Crystals that contain fluorine: minimum direct gap and effective electron mass

The table lists the minimum direct gap and effective electron mass of 6 crystals that contain fluorine, calculated with r2SCAN in VASP. The crystal structures had previously been relaxed with r2SCAN+D3(BJ). The mean atomic mass is fixed by the formula and is not an output of the calculations.

| crystal | structure | minimum direct gap (eV) | electron mass (mₑ) | mean atomic mass (u) |
|---|---|---|---|---|
| SF6 | Im-3m | 7.0 | 0.96 | 21 |
| SnF4 | C2/c | 4.0 | 0.52 | 39 |
| SiF4 | C2/c | 8.9 | 0.62 | 21 |
| PbF4 | C2/c | 2.0 | 0.47 | 57 |
| SnH4N2F2 | C2/m | 3.9 | 0.41 | 21 |
| GeF4 | C2/c | 6.6 | 0.70 | 30 |

The minimum direct gap and the effective electron mass tend to rise together. The tendency does not hold for SiF4 and SF6. Although SiF4 has the larger minimum direct gap of the two (8.9 eV, 7.0 eV), its effective electron mass of 0.62 mₑ is smaller than the 0.96 mₑ of SF6.